Calculated extinction coefficient at 193 nm, onset of strong absorption and minimum direct gap of crystals of space group P-3m1

Calculations with r2SCAN in VASP 6.6.1 yield the extinction coefficient at 193 nm, onset of strong absorption and minimum direct gap of the 7 crystals of space group P-3m1 in the table.

```
crystal    extinction coefficient at 193 nm  onset of absorption above 10 per μm (eV)  minimum direct gap (eV)
BaHfAs2O8                             0.525                                      5.80                      4.7
Al7InN8                               0.415                                      5.69                      4.5
BaHfSb2O8                             0.321                                      4.18                      3.1
LaAl2BiO6                             0.934                                      4.28                      3.0
CaAg2S2                               1.686                                      3.25                      1.3
Mg4ZnSnO6                             0.591                                      1.02                      1.0
LuYN2                                 1.070                                      1.25                      1.0
```

Where the onset of strong absorption is higher, the minimum direct gap is mostly larger too. An exception is LaAl2BiO6: its onset of strong absorption is higher than that of BaHfSb2O8 (4.28 eV against 4.18 eV), yet its minimum direct gap is smaller (3.0 eV against 3.1 eV).